Listed below are 16 crystals that contain vanadium together with their volume per atom and Young's modulus. The values come from HSE06 calculations performed in the unnamed code.

| crystal | structure | volume per atom (Å³) | Young's modulus (GPa) |
|---|---|---|---|
| TaV2 | cubic Laves | 14.8 | 31.03 |
| VMo | CsCl type | 14.1 | 124.72 |
| NbVMo2 | F-43m | 15.3 | 129.42 |
| VCrNi8 | P4/m | 10.6 | 231.82 |
| VPdPt | Pmmm | 14.1 | 260.70 |
| V2Al | I4/mmm | 13.9 | 262.30 |
| Nb3V3CoRh | R3 | 14.5 | 262.71 |
| VMo3 | Fm-3m | 14.8 | 296.43 |
| VMoGe4 | Cmme | 14.6 | 317.97 |
| VMo7 | P4/mmm | 15.1 | 341.52 |
| V6CN2 | P-31m | 10.2 | 391.03 |
| VRu3 | Cu3Au type | 13.2 | 426.88 |
| HfV3C4 | Pm-3m | 9.7 | 531.85 |
| VMo2N3 | R32 | 9.3 | 583.63 |
| VMo3N4 | P-3m1 | 9.5 | 633.19 |
| TaV2N3 | R32 | 9.2 | 655.71 |

There is a general tendency for the volume per atom to decrease as the Young's modulus increases, with some departures from it. One departure concerns VMo7 and VCrNi8. The Young's modulus is 341.52 GPa for VMo7 and 231.82 GPa for VCrNi8, while the volume per atom is 15.1 Å³ and 10.6 Å³ respectively, so the volume per atom of VMo7 is larger despite the higher Young's modulus.

A second departure is seen for VMo3 relative to VMo: the Young's modulus of VMo3 is higher, 296.43 GPa versus 124.72 GPa, whereas its volume per atom is larger, 14.8 Å³ versus 14.1 Å³. For the 4 entries that contain nitrogen, the volume per atom averages 9.6 Å³. The corresponding mean for the other entries is 13.7 Å³. The volume per atom is largest for NbVMo2 and smallest for TaV2N3, with values of 15.3 Å³ and 9.2 Å³ respectively.